## Table of maximum zone-centre phonon frequency without LO shift and elastic constant C44 for crystals that contain sulfur

Listed below are 16 crystals that contain sulfur. For each, the maximum zone-centre phonon frequency without LO shift and elastic constant C44 were obtained by calculation with MACE-MPA-0 in MACE.

| crystal | max. phonon at Γ, no LO shift (cm⁻¹) | C44 (GPa) |
|---|---|---|
| SnPb2SeS2 (P3m1) | 238 | 26.08 |
| La3Sb2S (P-3m1) | 190 | 46.96 |
| MgSnS2 (P4/mmm) | 182 | 17.06 |
| Be2HgS3 (P6_3mc) | 595 | 29.91 |
| BaGeSO2 (P4/mmm) | 308 | 44.37 |
| SrMgSO (R3m) | 352 | 13.57 |
| Hg7Se5S2 (R3m) | 243 | 11.25 |
| CsReS4 (I4_1/amd) | 489 | 7.29 |
| Zn3Hg2Se4S (R3m) | 285 | 16.11 |
| MgZn4S5 (I-4m2) | 372 | 39.17 |
| ZrHfTiS6 (P3m1) | 330 | 26.96 |
| Zn4HgSeS4 (R3m) | 310 | 22.80 |
| Mg8TeSe3S4 (P3m1) | 376 | 13.79 |
| Na3TaS4 (P-43m) | 413 | 1.52 |
| Mn2HgS3 (P3m1) | 276 | 9.22 |
| Cd2Hg2SeS3 (P3m1) | 264 | 11.50 |

Of all crystals listed, Be2HgS3 has the highest maximum zone-centre phonon frequency without LO shift (595 cm⁻¹) and MgSnS2 the lowest (182 cm⁻¹). Within this table, the maximum zone-centre phonon frequency without LO shift and the elastic constant C44 show no clear relation.